Formation energy and effective hole mass of crystals of four elements from calculation

For 9 crystals of four elements, the table reports formation energy and effective hole mass. All entries come from PBE calculations run in CP2K.

```
crystal,formation energy (eV/atom),hole mass (mₑ)
SrZrAl2O6 (P4/mmm),-2.9245,0.8
LaNbPb2O6 (Pmm2),-2.1431,1.0
SrMoGeO6 (P312),-2.0888,2.3
Ga2InBiO6 (P-3m1),-1.4578,2.0
Na3Li4AgS4 (P-43m),-1.0326,0.8
ScAlGaN3 (Cmmm),-0.9431,0.4
Li2AlInTe4 (I-4),-0.7635,0.4
Zn4Te2SeS (Pmm2),-0.6004,0.2
Al3Ga3As4P2 (P-4m2),-0.4536,0.2
```

- In general, a higher formation energy goes with a smaller effective hole mass in this table.
- Consider Ga2InBiO6 and SrZrAl2O6. Although the formation energy of Ga2InBiO6 is higher (-1.4578 eV/atom against -2.9245 eV/atom), its effective hole mass is larger: 2.0 mₑ against 0.8 mₑ.
- Al3Ga3As4P2 has the highest formation energy in the table, at -0.4536 eV/atom, and SrZrAl2O6 the lowest, at -2.9245 eV/atom.